# Band gap, electron affinity and ionisation energy computed for a set of films that contain phosphorus

The table lists 16 films that contain phosphorus with their band gap, electron affinity and ionisation energy. We calculated these values with LDA, using GPAW 26.7.0. The geometries come from an earlier relaxation with PBEsol.

```
crystal	crystal structure	film	band gap (eV)	electron affinity (eV)	ionisation energy (eV)
Al2GaP2N(100)	Imm2	5.4 Å	0.20	5.08	5.28
GaIn2P3(100)	I-4m2	6.1 Å	0.32	5.03	5.36
In3SbP2(11-20)	P3m1	6.5 Å	0.44	4.69	5.12
Al2InAsP2(11-20)	P3m1	6.0 Å	0.48	5.05	5.53
Ga4AsPN2(11-20)	–	7 Å, P at the surface	0.60	4.71	5.31
B4PN3(11-20)	P3m1	6.7 Å	0.84	3.98	4.83
In2AsP(11-20)	R3m	8.5 Å	0.96	4.29	5.25
Ga2SbP(11-20)	P3m1	8.1 Å	1.00	4.16	5.16
AlIn2P3(010)	Cc	18.2 Å	1.11	4.36	5.47
BeGeAsP(11-20)	R3m	3.8 Å	1.14	4.50	5.64
KZnP(11-20)	–	8 Å, K at the surface	1.23	2.73	3.96
Mg2PCl(11-20)	P-6m2	11.2 Å	1.34	3.79	5.13
Al2InAs2P(100)	I-4m2	4.1 Å	1.50	3.97	5.47
GaP(11-20)	wurtzite	7.7 Å	1.70	3.99	5.68
AlP(11-20)	wurtzite	9.7 Å	1.78	4.17	5.96
Cd2PI(11-20)	R3m	4.3 Å	2.23	3.57	5.81
```

In most cases, the crystals with a larger electron affinity have a smaller band gap. The trend does not hold for BeGeAsP(11-20) and B4PN3(11-20). BeGeAsP(11-20) has an electron affinity of 4.50 eV, which is larger than the 3.98 eV of B4PN3(11-20). Its band gap of 1.14 eV is still larger than the 0.84 eV of B4PN3(11-20). The comparison of AlP(11-20) with KZnP(11-20) gives another counterexample. For AlP(11-20), the electron affinity is 4.17 eV, and for KZnP(11-20), it is 2.73 eV. Despite the larger electron affinity, AlP(11-20) has a band gap of 1.78 eV, which is larger than the 1.23 eV of KZnP(11-20). A similar electron affinity does not imply a similar band gap here. B4PN3(11-20) and GaP(11-20) have electron affinities of 3.98 eV and 3.99 eV but band gaps of 0.84 eV and 1.70 eV.